### Calculated band gap and effective electron mass for crystals of space group Cm

I ran PBEsol calculations in VASP 6.6.1 for 7 crystals of space group Cm and collected their band gap and effective electron mass in the table below.

```
crystal,band gap (eV),electron mass (mₑ)
Y2AlGaO6,3.809,0.444
NaLuC4,2.093,0.849
Ba2SrTi4PbO12,2.080,0.685
Mg2ZnPbTe4,1.064,0.332
Al2Ga3InAs4N2,0.721,0.073
Al5In2Sb6As,0.584,0.070
Cd6TeSe3S2,0.557,0.063
```

Sorting by effective electron mass roughly sorts by band gap too, since larger effective electron masses tend to come with larger band gaps. I note NaLuC4 against Y2AlGaO6 as an exception: the effective electron mass is 0.849 mₑ vs. 0.444 mₑ, so the effective electron mass of NaLuC4 is larger, while its band gap, 2.093 eV, is smaller than the 3.809 eV I get for Y2AlGaO6. I get the largest band gap for Y2AlGaO6, at 3.809 eV, and the smallest band gap for Cd6TeSe3S2, at 0.557 eV. Whether every crystal here can actually be made is not something these calculations show. Some are only known on paper.